For 7 crystals that contain oxygen, the table gives the static permittivity and density. These values come from calculations with PBEsol, carried out in Quantum ESPRESSO 7.5.

| crystal | structure | static relative permittivity | density (g/cm³) |
|---|---|---|---|
| MgWO4 | P2/c | 14 | 6.916 |
| LiGeBO4 | I-4 | 7 | 3.650 |
| AlBO3 | R-3c | 9 | 3.576 |
| SrSnO3 | R-3 | 11 | 5.771 |
| TiGeO4 | Pnc2 | 26 | 5.257 |
| SiGeN2O | Cm | 7 | 3.748 |
| Sr2TaGaO6 | I4/m | 27 | 7.117 |

Of all the crystals listed, Sr2TaGaO6 has the highest density (7.117 g/cm³) and AlBO3 the lowest (3.576 g/cm³). The static permittivity and the density tend to move together. A higher static permittivity usually comes with a higher density, but not in every case. One exception is AlBO3 compared with SiGeN2O. Although the static permittivity of AlBO3 is higher, at 9 against 7, its density of 3.576 g/cm³ is lower than the 3.748 g/cm³ of SiGeN2O. Averaged over the 3 crystals that contain germanium, the density comes to 4.218 g/cm³. For the remaining crystals the mean is 5.845 g/cm³.